# Calculated maximum atomic spin moment and formation energy of crystals that contain vanadium

The table below holds the maximum atomic spin moment and formation energy of 11 crystals that contain vanadium, obtained from PBE+U calculations performed in VASP.

```
crystal     structure  max. spin moment of an atom (μB)  formation energy (eV/atom)
SrV3O8         P2_1/m                               1.0                      -2.605
VZnTlO4          P2_1                               0.0                      -1.989
V2CoO6            P-1                               2.7                      -2.110
Ba4V6MoO16       Fmm2                               1.8                      -2.648
NaV2O5         Pmn2_1                               1.0                      -2.409
Sr2VRuO6          P-1                               1.4                      -2.589
V3MnCu4O8        R-3m                               4.4                      -1.517
BaV2Cd2O8         R-3                               0.0                      -2.328
BaLu2V2O7        Imm2                               1.8                      -3.223
KNaVO3           C2/c                               1.0                      -2.309
KV2AgO6          C2/c                               0.0                      -2.098
```

The formation energy spans from -3.223 eV/atom for BaLu2V2O7 to -1.517 eV/atom for V3MnCu4O8. The formation energy varies without a discernible dependence on the maximum atomic spin moment.